## Calculated values of effective hole mass, band gap and effective electron mass for crystals of four elements

For 9 crystals of four elements, the effective hole mass, band gap and effective electron mass were calculated with PBEsol using VASP 6.6.1. The results are given in the table below.

```
crystal             hole mass (mₑ)  band gap (eV)  electron mass (mₑ)
LiInAg6S4 (I222)             0.871           1.10               1.192
LaIn2SbO6 (P-3m1)            1.614           0.79               0.663
Sc2AlGa2N5 (C2/m)            0.565           1.18               0.467
CsRbPtCl6 (F-43m)            2.911           1.88               0.759
Na3LiAl4O8 (C2)              2.486           3.81               0.435
Mg2Cd2TeSe3 (C2)             0.315           1.36               0.132
Ti2GeSnO8 (Immm)             1.627           1.52               0.570
Cs2Pb2IBr5 (Cmmm)            0.148           1.46               0.205
YInPb2Se5 (Cmc2_1)           0.408           1.26               0.258
```

Among these crystals, the effective electron mass reached its maximum of 1.192 mₑ for LiInAg6S4 and its minimum of 0.132 mₑ for Mg2Cd2TeSe3. A tendency was seen for the effective electron mass to be larger in crystals with a larger effective hole mass. The trend was broken by Na3LiAl4O8 and LiInAg6S4: although the effective hole mass was larger for Na3LiAl4O8 (2.486 mₑ) than for LiInAg6S4 (0.871 mₑ), the effective electron mass of Na3LiAl4O8 was smaller, at 0.435 mₑ against 1.192 mₑ.